We calculated the band gaps of 11 crystals that contain titanium. The calculations used PBE0 and were run in VASP 6.6.1. Relaxation of the structures was done earlier, with PBEsol. The formula alone gives the mean atomic mass. No calculation was needed for it.

| crystal | structure | band gap (eV) | mean atomic mass (u) |
|---|---|---|---|
| ZrTiPb2O6 | I4mm | 4.080 | 64.9 |
| TiNiGe | half-Heusler | 1.553 | 59.7 |
| Ti2SnPbO6 | P4/mmm | 2.757 | 51.8 |
| Sr2HfTiO6 | I4/m | 5.063 | 49.8 |
| BaSrTi2O6 | Amm2 | 4.023 | 41.7 |
| Sr2ZrTiO6 | I4/m | 5.006 | 41.0 |
| TiSiSn2O8 | Cmm2 | 4.454 | 36.8 |
| Ca3Ti2SnO9 | P4/mmm | 4.075 | 31.9 |
| TiO2 | C2/m | 5.136 | 26.6 |
| TiO2 | P4_2/nmc | 4.737 | 26.6 |
| TiSi3O8 | R3m | 6.755 | 21.7 |

- The band gap ranges from 1.553 eV for TiNiGe to 6.755 eV for TiSi3O8.
- As a tendency, the mean atomic mass is lower in crystals whose band gap is larger.
- Sr2HfTiO6 and Ca3Ti2SnO9 break the tendency. With 5.063 eV, Sr2HfTiO6 has a larger band gap than Ca3Ti2SnO9, which has 4.075 eV. Yet the mean atomic mass of Sr2HfTiO6, 49.8 u, is higher than that of Ca3Ti2SnO9, 31.9 u.
- ZrTiPb2O6 and Ti2SnPbO6 form one more exception. The band gap is larger for ZrTiPb2O6 (4.080 eV) than for Ti2SnPbO6 (2.757 eV). The mean atomic mass, however, is higher for ZrTiPb2O6. It is 64.9 u, compared with 51.8 u for Ti2SnPbO6.
- ZrTiPb2O6 and BaSrTi2O6 have nearly the same band gap, 4.080 eV and 4.023 eV. Their mean atomic masses differ clearly, with 64.9 u against 41.7 u.